### Computed lattice parameter a, minimum direct gap and density for a set of crystals with the wurtzite structure

Below we give the lattice parameter a, minimum direct gap and density for 10 crystals with the wurtzite structure, as calculated with MS2 in GPAW. The mean atomic mass column reflects the composition only and is not a result of the calculations.

```
crystal  a (Å)  minimum direct gap (eV)  density (g/cm³)  mean atomic mass (u)
LiCl     3.879                     6.75             1.74                  21.2
AlN      3.112                     4.56             3.25                  20.5
SiGe     3.911                     1.00             3.91                  50.4
GaP      3.873                     1.78             4.03                  50.3
ZnS      3.807                     2.57             4.13                  48.7
CuCl     3.769                     0.70             4.24                  49.5
SiSn     4.233                     0.64             4.50                  73.4
CdS      4.158                     1.50             4.74                  72.2
GaSb     4.306                     0.31             5.59                  95.7
CdTe     4.585                     1.06             5.82                 120.0
```

The largest lattice parameter a belongs to CdTe (4.585 Å) and the smallest lattice parameter a to AlN (3.112 Å). The mean atomic mass and the lattice parameter a follow a common trend: where the mean atomic mass is higher, the lattice parameter a is usually larger too. The trend does not hold for CuCl and LiCl. Although the mean atomic mass of CuCl is higher (49.5 u against 21.2 u), its lattice parameter a is smaller (3.769 Å against 3.879 Å).